We ran PBE calculations in VASP for 12 crystals of space group Cmcm that contain phosphorus, and the table gives their formation energy and volume per atom. The mean atomic mass is fixed by the chemical formula rather than computed.

```
crystal,formation energy (eV/atom),volume per atom (Å³),mean atomic mass (u)
PrMn2ZnP3,-0.56,19.8,58.4
K2AgP,-0.36,29.1,54.3
Sr4Fe5P5,-0.47,19.5,56.0
Al2GaP3,-0.25,20.2,36.1
NdFe5P3,-0.69,13.4,57.4
SmMnP,-0.75,19.2,78.8
Dy2MnP2,-1.11,19.8,88.4
K2CoP2,-0.38,24.9,39.8
AsPO4,-1.62,12.6,28.3
K4SbP2,-0.36,34.1,48.6
V3PC,-0.71,11.4,39.2
Li2AgP,-0.46,16.9,38.2
```

There is a tendency for the formation energy to be higher in crystals whose volume per atom is larger. Compare Dy2MnP2 with Li2AgP. With 19.8 Å³, Dy2MnP2 has a larger volume per atom than Li2AgP (16.9 Å³), and still its formation energy of -1.11 eV/atom is lower than that of Li2AgP, which is -0.46 eV/atom. With a volume per atom of 19.5 Å³ for Sr4Fe5P5 and 19.8 Å³ for Dy2MnP2, the two are close in volume per atom. Their formation energies, -0.47 eV/atom and -1.11 eV/atom, are clearly apart. Of the crystals in the table, 3 contain potassium. Their mean volume per atom is 29.4 Å³, and that of the others is 17.0 Å³. No crystal here exceeds the volume per atom of K4SbP2, which is 34.1 Å³, and none falls below that of V3PC, which is 11.4 Å³.